### Calculated estimated Vickers hardness, density and mean nearest-neighbour distance for crystals of four elements

Here we give calculated estimated Vickers hardness, density and mean nearest-neighbour distance for 12 crystals of four elements. All values come from MACE-MPA-0 runs in MACE.

| crystal | estimated Vickers hardness (GPa) | density (g/cm³) | mean nearest-neighbour distance (Å) |
|---|---|---|---|
| Al3GaP2N2 (Pm) | 7.33 | 3.284 | 2.0438 |
| Al6AsPN4 (Cm) | 10.39 | 3.307 | 2.0063 |
| AlGaSbP (P222_1) | 5.03 | 4.162 | 2.4745 |
| Si4Ge3Sn2C (Cm) | 4.33 | 4.523 | 2.2873 |
| AlGaBN3 (C222_1) | 19.48 | 4.542 | 1.7135 |
| AlGa4As4P (I-4m2) | 5.57 | 4.591 | 2.4545 |
| Al2B2Sb3P (Fmm2) | 3.99 | 4.610 | 2.2321 |
| AlBSbAs (Pm) | 4.33 | 4.651 | 2.2838 |
| AlGa2In2As5 (Cm) | 3.88 | 4.940 | 2.5160 |
| Si2GeSn3N8 (Pm) | 7.33 | 5.121 | 1.8506 |
| In3AsPN (Cm) | 3.75 | 5.516 | 2.3678 |
| InBSbAs (R3m) | 3.15 | 5.601 | 2.2747 |

On the whole, entries whose density is higher show a lower estimated Vickers hardness. Si2GeSn3N8 runs against this trend: its density is higher than that of Si4Ge3Sn2C (5.121 g/cm³ against 4.523 g/cm³), yet its estimated Vickers hardness, at 7.33 GPa, is higher than the 4.33 GPa of Si4Ge3Sn2C. AlGaBN3 is another exception: its density of 4.542 g/cm³ is higher than the 3.284 g/cm³ of Al3GaP2N2, yet its estimated Vickers hardness of 19.48 GPa is higher than the 7.33 GPa of Al3GaP2N2. Mean estimated Vickers hardness: 9.66 GPa for the 5 crystals that contain nitrogen, 4.33 GPa for the others. With almost equal densities, 4.542 g/cm³ for AlGaBN3 and 4.591 g/cm³ for AlGa4As4P, the two still differ clearly in estimated Vickers hardness: 19.48 GPa against 5.57 GPa. The highest estimated Vickers hardness in the table belongs to AlGaBN3 (19.48 GPa), the lowest to InBSbAs (3.15 GPa).